### A table of Poisson's ratio, lattice parameter a and shear modulus for crystals with the half-Heusler structure

All values in the table are calculated results: the Poisson's ratio, lattice parameter a and shear modulus of 7 crystals with the half-Heusler structure, obtained with SevenNet-l3i5 in SevenNet 0.13.0.

| crystal | Poisson's ratio | a (Å) | shear modulus (GPa) |
|---|---|---|---|
| BaMgGe | 0.3623 | 7.35 | 11.95 |
| SrMgGe | 0.3348 | 7.07 | 14.55 |
| LiZnAs | 0.2571 | 5.98 | 30.65 |
| ScPtSb | 0.3388 | 6.39 | 35.62 |
| VRuSi | 0.3967 | 5.69 | 45.72 |
| VNiSi | 0.4105 | 5.47 | 50.52 |
| TaFeSb | 0.3517 | 5.96 | 58.79 |

TaFeSb comes out with the highest shear modulus in the table, 58.79 GPa, while BaMgGe has the lowest, 11.95 GPa. When we compare the lattice parameter a with the shear modulus, we see that a larger lattice parameter a usually comes with a lower shear modulus. This does not hold for ScPtSb and LiZnAs, though: the lattice parameter a of ScPtSb is larger (6.39 Å compared with 5.98 Å), yet its shear modulus is higher than that of LiZnAs (35.62 GPa compared with 30.65 GPa). Although LiZnAs and TaFeSb are very close in lattice parameter a, at 5.98 Å and 5.96 Å, their shear moduli of 30.65 GPa and 58.79 GPa are far apart.